### Calculated electron affinity, ionisation energy and band gap of films that contain gallium

The table lists electron affinity, ionisation energy and band gap for 7 films that contain gallium. All values were calculated with PBE0@PBE in GPAW. The structures were relaxed with PBE before these calculations.

| crystal | crystal structure | film | electron affinity (eV) | ionisation energy (eV) | band gap (eV) |
|---|---|---|---|---|---|
| AlGa2As2P(11-20) | P3m1 | 6.0 Å | 4.3 | 6.03 | 1.689 |
| GaAlAs2(11-20) | – | 10 Å, As at the surface | 3.8 | 5.87 | 2.083 |
| TaGaC2(11-20) | R3m | 3.4 Å | 2.6 | 4.97 | 2.325 |
| AlGaO3(0001) | R-3 | 13.4 Å | 2.2 | 8.22 | 6.057 |
| Ga2Se3(010) | – | 12 Å, Se at the surface | 3.6 | 6.42 | 2.846 |
| GaAlSb2(11-20) | P3m1 | 11.0 Å | 3.4 | 5.47 | 2.039 |
| AlGaInP3(11-20) | P3m1 | 4.0 Å | 3.0 | 6.52 | 3.482 |

AlGa2As2P(11-20) has the largest electron affinity in the table, 4.3 eV. AlGaO3(0001) has the smallest electron affinity, 2.2 eV. A larger electron affinity goes with a smaller band gap in most cases here. One exception is GaAlAs2(11-20) against GaAlSb2(11-20). GaAlAs2(11-20) has the larger electron affinity (3.8 eV against 3.4 eV), but its band gap is larger: 2.083 eV against 2.039 eV.